# Crystals that contain bismuth: densities

Below are 13 crystals that contain bismuth. We calculated their densities with PBEsol, using the unnamed code. No calculation is needed for the mean atomic mass. The formula gives it.

\begin{tabular}{lrr}
\hline
crystal & mean atomic mass (u) & density (g/cm³) \\
\hline
La2Pt2BiSb (P-4m2) & 166.45 & 10.47 \\
AlIn2Bi3 (P3m1) & 147.26 & 6.81 \\
GeBiSbTe4 (I-4m2) & 130.54 & 6.83 \\
In4BiSb3 (P-43m) & 129.19 & 6.06 \\
AlGa2Cd3Bi3Te3 (Cc) & 126.12 & 6.36 \\
Ge2BiSbTe5 (Cm) & 123.78 & 6.71 \\
Bi8Te3SeO8 (C2/m) & 113.08 & 9.64 \\
BaSrLi2Bi2 (P-3m1) & 109.46 & 6.02 \\
Bi4SeS5 (P2\_1/m) & 107.52 & 7.21 \\
ZrZn4Bi2As2 (P4/mmm) & 102.28 & 7.57 \\
BaCaLi2Bi2 (P-3m1) & 101.54 & 5.94 \\
Ni4BiAs3P4 (P1) & 66.03 & 7.25 \\
K2TaBiO6 (Amm2) & 56.41 & 6.85 \\
\hline
\end{tabular}

The density does not tell you much about the mean atomic mass here. We see no clear trend.